# Calculated volume per atom and density of crystals that contain zirconium

The table lists volume per atom and density for 7 crystals that contain zirconium, calculated with LDA in GPAW. The mean atomic mass derives from the composition alone and was not part of the calculations.

| crystal | volume per atom (Å³) | mean atomic mass (u) | density (g/cm³) |
|---|---|---|---|
| ZrSnS4 (P-3m1) | 21.265 | 56 | 4.4 |
| ZrSnSe4 (P-3m1) | 23.928 | 88 | 6.1 |
| ZrO2 (P2_1/c) | 11.215 | 41 | 6.1 |
| Sr2ZrRuO6 (P4/mbm) | 12.199 | 46 | 6.3 |
| ZrHfSe4 (P-3m1) | 23.305 | 98 | 7.0 |
| ZrHfTi2N4 (P2/m) | 10.299 | 53 | 8.5 |
| ZrWSi2 (Pmmm) | 15.416 | 83 | 8.9 |

Crystals with a larger volume per atom tend to have a higher mean atomic mass. An exception is ZrSnS4: its volume per atom is larger than that of ZrWSi2 (21.265 Å³ against 15.416 Å³), but its mean atomic mass is lower (56 u against 83 u). Of all entries, ZrSnSe4 has the largest volume per atom, 23.928 Å³, and ZrHfTi2N4 the smallest volume per atom, 10.299 Å³.